Calculated values of band gaps for crystals that contain oxygen

The table lists the band gaps of 8 crystals that contain oxygen, calculated with LDA in FLEUR. These calculations were performed on structures previously relaxed with PBE. The mean atomic mass in the table was obtained from the chemical formula and was not a result of the calculations.

```
crystal    structure  band gap (eV)  mean atomic mass (u)
Zr2Ge2TeO       P4mm          0.000                  78.6
CaPt3O4        Pm-3n          0.000                  86.2
CrBiO3          P4mm          0.000                  61.8
Sr2TiNbO6     P4/mmm          0.000                  41.2
CrGaO3           R3c          1.220                  33.9
ZrSnPb2O6     P4/mmm          2.131                  72.0
Li4TiO4         Cmcm          4.548                  15.5
SiO2          P3_221          5.435                  20.0
```

When the crystals were compared pairwise, the one with the larger band gap usually had the lower mean atomic mass. For ZrSnPb2O6 and Sr2TiNbO6, the relation was reversed: ZrSnPb2O6 had the larger band gap (2.131 eV, compared with 0.000 eV), yet its mean atomic mass (72.0 u) was higher than that of Sr2TiNbO6 (41.2 u).